Below are 9 crystals that contain arsenic. We calculated their band gap, mean nearest-neighbour distance and formation energy with r2SCAN, using VASP 6.6.1.

```
crystal        structure  band gap (eV)  mean nearest-neighbour distance (Å)  formation energy (eV/atom)
CsCa4AsO3          P-6m2          1.830                                2.405                      -2.107
Ga5In3As8             Cm          0.410                                2.486                      -0.415
Al4Tl4SbAs3P4       P3m1          0.000                                2.515                      -0.166
MgScTaAs            Pmmn          0.000                                2.631                      -0.158
Ta3Nb3As5P            Cm          0.000                                2.588                      -0.766
AlGa2As2P          I-4m2          1.777                                2.415                      -0.526
AlGa3As3P           Pmm2          1.458                                2.424                      -0.515
La3Pt3As4          I-43d          0.000                                2.771                      -1.179
Ga3As2P             Imm2          1.361                                2.393                      -0.475
```

Of the crystals listed, 4 contain gallium. Their band gap averages 1.252 eV, against 0.366 eV for the others. Crystals with a larger mean nearest-neighbour distance tend to have a smaller band gap. Compare AlGa2As2P (mean nearest-neighbour distance 2.415 Å, band gap 1.777 eV) with Ga3As2P (mean nearest-neighbour distance 2.393 Å, band gap 1.361 eV). AlGa2As2P has the larger mean nearest-neighbour distance, yet the larger band gap.